This table holds elastic constant C12 and lattice parameter c of 10 crystals of space group R32 that contain tungsten, all worked out by calculation in the unnamed code with PBEsol.

| crystal | C12 (GPa) | c (Å) |
|---|---|---|
| VW2N3 | 200.05 | 8.33 |
| Ti3Al2W3 | 133.65 | 8.54 |
| Al2W3Mo3 | 155.01 | 8.55 |
| TaW2N3 | 206.48 | 8.59 |
| W5Mo3 | 201.98 | 8.69 |
| Nb3Al2W3 | 137.86 | 8.71 |
| Ta3Al2W3 | 145.79 | 8.72 |
| Nb3W5 | 195.50 | 8.83 |
| Ti3W5 | 199.51 | 8.83 |
| W3P2C | 188.48 | 9.16 |

In this set, the lattice parameter c does not follow the elastic constant C12 in any clear way.